**Density and volume per atom in crystals of space group P6/mmm**

Here we look at 11 crystals of space group P6/mmm. The table shows their density and volume per atom. We calculated these values with PBE, using VASP. The mean atomic mass is not a calculated result. It follows directly from the chemical formula.

```
crystal    density (g/cm³)  volume per atom (Å³)  mean atomic mass (u)
Sc2Ga3In2             2.91                  43.1                 75.53
Ca5O                  1.44                  41.6                 36.06
B2Br                  3.98                  14.1                 33.84
Zn2BF                 3.90                  17.1                 40.14
SbBr                  5.57                  30.1                100.83
IrWGe4               11.05                  16.7                111.10
AlB2As3               4.81                  15.7                 45.56
TlO2                  9.81                  13.3                 78.79
GaPt2F               12.81                  15.5                119.72
Ta2NbO3              11.31                  12.3                 83.80
CdCo2                 9.10                  14.0                 76.76
```

Now compare the volume per atom with the density. Crystals with a larger volume per atom mostly have a lower density. This is a tendency, not a strict rule. Not every crystal follows this trend. Compare IrWGe4 with B2Br. IrWGe4 has the larger volume per atom of the two, 16.7 Å³ against 14.1 Å³. Yet its density is higher, 11.05 g/cm³ against 3.98 g/cm³. Compare IrWGe4 with B2Br. The crystal IrWGe4 has more room per atom. Yet IrWGe4 is denser. This is because its atoms are heavier on average, at 111.10 u compared with 33.84 u. Since density is mean atomic mass divided by volume per atom, this fully explains the result.